## Data on maximum atomic spin moment and gap between filled and empty levels for point defects in crystals that contain yttrium

For 14 point defects in crystals that contain yttrium, the table reports maximum atomic spin moment and gap between filled and empty levels. All entries come from PBE calculations run in GPAW. Geometries come from an earlier relaxation with PBEsol.

```
crystal      crystal structure                                            defect  max. spin moment of an atom (μB)  gap between filled and empty levels (eV)
LaYO3                     P3m1                                            25% Ca                             0.084                                     0.000
Y3SiF5                   P-62m                       Y vacancy, cell of 26 atoms                             0.085                                     0.000
YAl2N3                  Cmc2_1                                            25% Zn                             0.094                                     0.000
YAl5N6                    P3m1                        Pb-doped, cell of 36 atoms                             0.096                                     0.082
NaLiY2O4                  P2_1  Na-on-Y antisite (site 2 of 2), cell of 32 atoms                             0.124                                     0.000
YGa3N4                    P3m1                                          6.25% Ge                             0.162                                     0.000
YAl3N4                      Cm                                           12.5% C                             0.218                                     0.000
Y2TeO6                     R-3                  H interstitial, cell of 37 atoms                             0.218                                     0.251
La3YO6                      Cm                                           8.33% N                             0.238                                     0.260
LaYAl2O6                   R32                        Pb-doped, cell of 40 atoms                             0.242                                     0.222
YNbO4                     C2/c                                           12.5% N                             0.253                                     0.473
YCd2BiBr2O4                 Pm                                             25% S                             0.292                                     0.162
YAlO3                     Imma                        Zr-doped, cell of 40 atoms                             0.543                                     0.233
Y2Si2O7                 P2_1/c                                            25% Zr                             0.590                                     0.180
```

Averaged over the 9 crystals that contain oxygen, the gap between filled and empty levels is 0.198 eV. For the rest, it is 0.016 eV. Across the table, maximum atomic spin moment mostly increases along with gap between filled and empty levels, so a larger gap between filled and empty levels tends to mean a larger maximum atomic spin moment.

The H interstitial in Y2TeO6 and YCd2BiBr2O4 with 25% S run against this tendency: the H interstitial in Y2TeO6 has the larger gap between filled and empty levels of the two (0.251 eV against 0.162 eV), yet its maximum atomic spin moment is smaller (0.218 μB against 0.292 μB). The comparison of La3YO6 with 8.33% N with Y2Si2O7 with 25% Zr runs against the tendency too: gap between filled and empty levels is 0.260 eV for La3YO6 with 8.33% N and 0.180 eV for Y2Si2O7 with 25% Zr, so La3YO6 with 8.33% N has the larger gap between filled and empty levels, but maximum atomic spin moment is 0.238 μB for La3YO6 with 8.33% N and 0.590 μB for Y2Si2O7 with 25% Zr, which makes it smaller for La3YO6 with 8.33% N.